Values of band gaps were calculated for 9 crystals that contain oxygen using LDA (VWN) in FLEUR and are tabulated here. The calculations use geometries relaxed earlier with PBEsol. Unlike the other columns, the mean atomic mass follows from the formula alone.

| crystal | structure | mean atomic mass (u) | band gap (eV) |
|---|---|---|---|
| LaFeO3 | cubic perovskite | 49 | 0.000 |
| CeMnAsO | P4/nmm | 71 | 0.000 |
| CsLaTiNbO6 | F-43m | 51 | 0.000 |
| Sc2ZrPbO6 | P4/mmm | 48 | 0.905 |
| CaAu2O4 | I4_1/a | 71 | 1.694 |
| Ba2HfTiO6 | P4/mmm | 60 | 1.802 |
| NaNbO3 | Amm2 | 33 | 2.026 |
| LaAlO3 | P3m1 | 43 | 2.336 |
| MgTiB2O6 | R-3 | 19 | 2.929 |

The mean atomic mass mostly decreases as the band gap increases, with some exceptions. Compare CaAu2O4 and LaFeO3: the band gap is 1.694 eV for CaAu2O4 and 0.000 eV for LaFeO3, so CaAu2O4 has the larger band gap. Its mean atomic mass is nevertheless higher, at 71 u against 49 u.